Calculated transverse speed of sound, mean nearest-neighbour distance and Young's modulus of crystals with the rock-salt structure

I've put the transverse speed of sound, mean nearest-neighbour distance and Young's modulus of 18 crystals with the rock-salt structure into the table below. The figures come from r2SCAN calculations run in GPAW.

```
crystal  transverse speed of sound (km/s)  mean nearest-neighbour distance (Å)  Young's modulus (GPa)
MgO                                 6.114                                2.105                  316.9
ZnO                                 3.200                                2.134                  190.0
TaC                                 3.990                                2.233                  560.7
NbC                                 5.213                                2.239                  515.8
ScN                                 6.277                                2.249                  402.0
MnS                                 3.278                                2.613                  109.8
PtSe                                1.731                                2.626                  103.7
KF                                  2.637                                2.655                   46.1
GeS                                 3.469                                2.691                  128.2
SiSn                                2.267                                2.808                   75.2
InAs                                2.230                                2.841                   88.2
AgBr                                1.256                                2.896                   28.3
SnS                                 2.563                                2.900                   84.8
PbS                                 2.083                                2.984                   82.1
ScBi                                2.168                                3.006                   91.8
LaSe                                2.315                                3.052                   88.6
PbTe                                1.821                                3.261                   65.9
BaTe                                1.908                                3.539                   45.3
```

There is a general tendency for the Young's modulus to be lower where the mean nearest-neighbour distance is larger. Take ScBi and KF, which do not fit: the mean nearest-neighbour distance of ScBi is larger (3.006 Å, against 2.655 Å for KF), whilst its Young's modulus is higher (91.8 GPa, against 46.1 GPa). There's a further case with LaSe and SiSn. Of the two, LaSe has the larger mean nearest-neighbour distance, 3.052 Å compared with 2.808 Å, but its Young's modulus of 88.6 GPa is higher than the 75.2 GPa of SiSn.